A table of maximum atomic spin moment, distance to the site's neighbours, maximum gap near the Fermi level and change in volume per atom for point defects in crystals that contain zinc

The table below lists the maximum atomic spin moment, distance to the site's neighbours, maximum gap near the Fermi level and change in volume per atom of 6 point defects in crystals that contain zinc, all calculated with r2SCAN in VASP 6.6.1.

| crystal | crystal structure | defect | max. spin moment of an atom (μB) | mean distance to neighbours (Å) | max. gap near the Fermi level (eV) | change in volume (%) |
|---|---|---|---|---|---|---|
| ZnIn4CdO8 | F-43m | 6.25% N | 0.5 | 2.1850 | 0.7 | 0.35 |
| MgZn2CdO4 | Pm | 12.5% N | 0.5 | 2.0706 | 0.5 | 0.65 |
| MgZn3O4 | P3m1 | Mn-doped, cell of 32 atoms | 4.4 | 2.0388 | 0.5 | 0.71 |
| MgZn2O3 | Imm2 | 25% Mn | 4.4 | 2.0403 | 0.7 | 1.86 |
| Mg3ZnO4 | P3m1 | Au-doped, cell of 32 atoms | 0.4 | 2.2199 | 1.4 | 2.03 |
| Zn2PHO5 | P-1 | 12.5% Sb | 0.4 | 2.3903 | 1.9 | 5.39 |

In most cases, the crystals with a larger maximum gap near the Fermi level also show a larger distance to the site's neighbours. Exceptions exist. Take MgZn2O3 with 25% Mn: its maximum gap near the Fermi level, 0.7 eV, is larger than that of MgZn2CdO4 with 12.5% N, 0.5 eV. Yet its distance to the site's neighbours, 2.0403 Å, is smaller than that of MgZn2CdO4 with 12.5% N, 2.0706 Å.